For 6 crystals of two elements, elastic constant C13 and transverse speed of sound were calculated with revPBE using SIESTA. The results are listed below.

```
crystal,C13 (GPa),transverse speed of sound (km/s)
SiGe3 (P-4m2),39.1,3.473
SiC (P6_3mc),48.0,7.738
Ge3C (P-4m2),49.0,3.314
CdAg (WC type),49.6,1.587
CdAu (WC type),80.0,1.285
CdPd (WC type),81.9,1.551
```

Transverse speed of sound is highest for SiC (7.738 km/s) and lowest for CdAu (1.285 km/s). Transverse speed of sound and elastic constant C13 tend to move in opposite directions: where transverse speed of sound is higher, elastic constant C13 is usually lower.

SiC and SiGe3 do not fit this pattern. Transverse speed of sound is higher for SiC (7.738 km/s against 3.473 km/s), while its elastic constant C13 is higher (48.0 GPa against 39.1 GPa). Of the crystals, 3 contain cadmium. Their transverse speed of sound averages 1.474 km/s, against 4.842 km/s for the remainder.